We calculate the electronic permittivity and mean nearest-neighbour distance of 17 crystals that contain chlorine with PBE, using the unnamed plane-wave code, and collect the values in the table below.

```
crystal     structure  electronic relative permittivity  mean nearest-neighbour distance (Å)
Ca2BrCl3        P-6m2                             2.535                                 2.70
Rb2SnCl6        Fm-3m                             2.722                                 2.75
Cs2ZrCl6        Fm-3m                             2.747                                 2.78
Na2SnCl6        Fm-3m                             2.846                                 2.70
SrClF          P4/nmm                             2.864                                 2.72
Na3ScCl6       P2_1/c                             2.865                                 2.60
BaCa3Cl4F4       I4mm                             2.987                                 2.61
CsAgAuCl3        Ama2                             3.033                                 2.66
Rb2SnBr5Cl       I4mm                             3.170                                 2.88
Tl2SnCl6        Fm-3m                             3.523                                 2.73
LuClO          P4/nmm                             3.571                                 2.47
GePbCl4        Pmn2_1                             3.662                                 2.64
ScClO          P4/nmm                             3.787                                 2.36
GeSnPb2Cl8         Pm                             4.079                                 2.69
YClO           P4/nmm                             4.246                                 2.53
SnPbCl4        Pmn2_1                             4.518                                 2.77
InCl             Cmcm                             5.637                                 2.87
```

InCl has the highest electronic permittivity in the table, 5.637, and Ca2BrCl3 has the lowest, 2.535. In this table, the electronic permittivity does not follow the mean nearest-neighbour distance in any clear way. Averaged over the 3 crystals that contain lead, the electronic permittivity is 4.086, compared with 3.324 for the rest.